**Table of Fermi velocity, Poisson's ratio, Young's modulus and density of states near the Fermi level for crystals that contain silicon**

The Fermi velocity, Poisson's ratio, Young's modulus and density of states near the Fermi level given here for 15 crystals that contain silicon are calculated values (PBEsol, Quantum ESPRESSO 7.5).

| crystal | structure | mean Fermi velocity (×10⁵ m/s) | Poisson's ratio | Young's modulus (GPa) | DOS within 0.2 eV of the Fermi level (states/eV per atom) |
|---|---|---|---|---|---|
| CaSi2 | CdI2 type | 6.6 | 0.2731 | 85.81 | 0.203 |
| TaSiC2 | R-3m | 6.7 | 0.2399 | 458.04 | 0.259 |
| ZrSi | Cmcm | 5.0 | 0.2357 | 241.51 | 0.276 |
| PtIrSi | half-Heusler | 10.8 | 0.3328 | 262.11 | 0.288 |
| MnCo2Si | Heusler | 5.3 | 0.2913 | 308.28 | 0.295 |
| WSi | WC type | 4.9 | 0.2831 | 304.25 | 0.321 |
| Ni2Si | I4/mmm | 6.4 | 0.3769 | 138.31 | 0.412 |
| VSiGe | I4mm | 4.9 | 0.1923 | 303.89 | 0.414 |
| CoSiGe | half-Heusler | 6.6 | 0.3500 | 141.31 | 0.419 |
| TaNbSi | P3m1 | 5.4 | 0.3933 | 109.30 | 0.484 |
| PdSiGe | I-4m2 | 7.4 | 0.4556 | 30.22 | 0.519 |
| LiNi2Si | Heusler | 5.2 | 0.3181 | 181.18 | 0.575 |
| NbSiC2 | P-4m2 | 3.6 | 0.3946 | 125.70 | 0.637 |
| CoMoSi | half-Heusler | 1.9 | 0.3219 | 239.64 | 1.313 |
| HfCoSi | half-Heusler | 1.7 | 0.3622 | 139.04 | 1.404 |

A higher Poisson's ratio is mostly accompanied by a lower Young's modulus in this table. Compared with CaSi2, PtIrSi has a higher Poisson's ratio (0.3328 against 0.2731) and nevertheless a higher Young's modulus (262.11 GPa against 85.81 GPa). The same deviation occurs for MnCo2Si relative to ZrSi. The higher Poisson's ratio belongs to MnCo2Si (0.2913 vs. 0.2357), but its Young's modulus is higher (308.28 GPa vs. 241.51 GPa). Although the Poisson's ratio of TaSiC2 (0.2399) is close to that of ZrSi (0.2357), their Young's modulus differs markedly: 458.04 GPa against 241.51 GPa.